The rows hold 16 crystals of three elements. Their band gaps are calculated values, obtained with HSE06 in the unnamed code. The structures were relaxed beforehand with PBE+D3(BJ). Mean atomic masses follow from the formulas. They are not results of the calculations.

```json
[
  {"crystal": "Zr2CS2 (I4/mmm)", "band gap (eV)": 0.000, "mean atomic mass (u)": 52},
  {"crystal": "AlB2As3 (P-6m2)", "band gap (eV)": 0.000, "mean atomic mass (u)": 46},
  {"crystal": "VGaTe4 (P2/m)", "band gap (eV)": 0.000, "mean atomic mass (u)": 105},
  {"crystal": "Nb2Se3S (P3m1)", "band gap (eV)": 0.000, "mean atomic mass (u)": 76},
  {"crystal": "Ti2CS2 (I4/mmm)", "band gap (eV)": 0.000, "mean atomic mass (u)": 34},
  {"crystal": "Hf2CS2 (I4/mmm)", "band gap (eV)": 0.000, "mean atomic mass (u)": 87},
  {"crystal": "BiSbTe3 (P2_1/m)", "band gap (eV)": 0.412, "mean atomic mass (u)": 143},
  {"crystal": "Bi2Te2S (R-3m)", "band gap (eV)": 0.483, "mean atomic mass (u)": 141},
  {"crystal": "Zn2PBr (P3m1)", "band gap (eV)": 0.744, "mean atomic mass (u)": 60},
  {"crystal": "W2Te3Se (P-3m1)", "band gap (eV)": 0.833, "mean atomic mass (u)": 138},
  {"crystal": "TiBr2F2 (Cmmm)", "band gap (eV)": 1.704, "mean atomic mass (u)": 49},
  {"crystal": "Zn3Pb5O8 (P4mm)", "band gap (eV)": 1.748, "mean atomic mass (u)": 85},
  {"crystal": "MgSnO2 (P4mm)", "band gap (eV)": 2.240, "mean atomic mass (u)": 44},
  {"crystal": "ZnSnO2 (P4mm)", "band gap (eV)": 2.249, "mean atomic mass (u)": 54},
  {"crystal": "HfBr2F2 (Cmmm)", "band gap (eV)": 3.734, "mean atomic mass (u)": 75},
  {"crystal": "Ta2Mo2O11 (R-3m)", "band gap (eV)": 3.987, "mean atomic mass (u)": 49}
]
```

The mean band gap is 2.556 eV for the 4 crystals that contain oxygen, and 0.659 eV for the rest. In this table the mean atomic mass neither rises nor falls with the band gap in any clear way.